The band gap, volume per atom and c/a ratio of 6 crystals of the 2H-MoS2 type were calculated with r2SCAN+rVV10, using the unnamed plane-wave code, and are collected in the table.

| crystal | band gap (eV) | volume per atom (Å³) | c/a |
|---|---|---|---|
| MoTe2 | 0.87 | 25.7 | 4.004 |
| WSe2 | 1.12 | 20.7 | 3.985 |
| HgI2 | 0.66 | 35.9 | 3.464 |
| MoSe2 | 0.98 | 20.6 | 3.962 |
| WS2 | 1.13 | 18.1 | 3.941 |
| MoS2 | 1.01 | 18.1 | 3.919 |

Of all the entries, MoTe2 has the largest c/a ratio, at 4.004. The smallest is that of HgI2, at 3.464. No consistent trend connects the c/a ratio with the band gap in the table.